**Calculated distance to the site's neighbours, change in volume per atom and density of states near the Fermi level of sulfur-doped crystals**

Here we summarize r2SCAN calculations in the unnamed code of the distance to the site's neighbours, change in volume per atom and density of states near the Fermi level for 7 sulfur-doped crystals.

| crystal | crystal structure | defect | mean distance to neighbours (Å) | change in volume (%) | DOS within 0.4 eV of the Fermi level (states/eV per atom) |
|---|---|---|---|---|---|
| La3AlO | Pm-3m | S-doped, cell of 40 atoms | 2.70 | 3.567 | 0.7 |
| BaRuO3 | R-3m | S-doped, cell of 30 atoms | 2.32 | 3.222 | 0.6 |
| Zr3CN | R3c | S-doped, cell of 30 atoms | 2.48 | 2.238 | 0.5 |
| Zr3NbN4 | Cmmm | S-doped, cell of 32 atoms | 2.49 | 3.313 | 0.3 |
| ZrTa5C6 | P-3m1 | S-doped, cell of 48 atoms | 2.46 | 1.886 | 0.3 |
| Rb3As | P6_3/mmc | S-doped, cell of 24 atoms | 3.78 | -0.318 | 0.1 |
| Ga2AsN | R3m | S-doped, cell of 28 atoms | 2.36 | -0.298 | 0.1 |

The change in volume per atom and the density of states near the Fermi level tend to move in the same direction here, so crystals with a larger change in volume per atom generally have a higher density of states near the Fermi level. Compare S-doped Zr3NbN4 and S-doped Zr3CN. The change in volume per atom is larger for S-doped Zr3NbN4 (3.313 % against 2.238 %), but the density of states near the Fermi level of S-doped Zr3NbN4 is lower (0.3 states/eV per atom against 0.5 states/eV per atom), contrary to the trend.